On the distance to the site's neighbours, density of states near the Fermi level and change in volume per atom of point defects in crystals that contain tantalum

Here I collect 6 point defects in crystals that contain tantalum together with their distance to the site's neighbours, density of states near the Fermi level and change in volume per atom. All values come from my own r2SCAN+D3(BJ)-ATM calculations in the unnamed code.

| crystal | crystal structure | defect | mean distance to neighbours (Å) | DOS within 0.4 eV of the Fermi level (states/eV per atom) | change in volume (%) |
|---|---|---|---|---|---|
| TaVC2 | P4/mmm | W-doped, cell of 32 atoms | 2.1465 | 0.494 | -0.58 |
| HfTaC2 | R-3m | B-doped, cell of 28 atoms | 2.2886 | 0.252 | 0.65 |
| TaWMoS6 | P3m1 | N-doped, cell of 36 atoms | 2.0092 | 0.258 | -0.79 |
| Ta4Ru3W | I4/mmm | Nb-doped, cell of 32 atoms | 2.7553 | 0.808 | 0.02 |
| TaW2Si6 | C2/m | Hf-doped, cell of 45 atoms | 2.6830 | 0.210 | 0.65 |
| TaSiC2 | P3m1 | Ga-doped, cell of 32 atoms | 2.0437 | 0.178 | 1.14 |

Where the density of states near the Fermi level is higher, the change in volume per atom is mostly smaller. Compare Nb-doped Ta4Ru3W and N-doped TaWMoS6. The density of states near the Fermi level is 0.808 states/eV per atom for Nb-doped Ta4Ru3W and 0.258 states/eV per atom for N-doped TaWMoS6, the change in volume per atom 0.02 % and -0.79 %. Here the crystal with the higher density of states near the Fermi level has the larger change in volume per atom, contrary to the trend. The density of states near the Fermi level ranges from 0.178 states/eV per atom for Ga-doped TaSiC2 up to 0.808 states/eV per atom for Nb-doped Ta4Ru3W.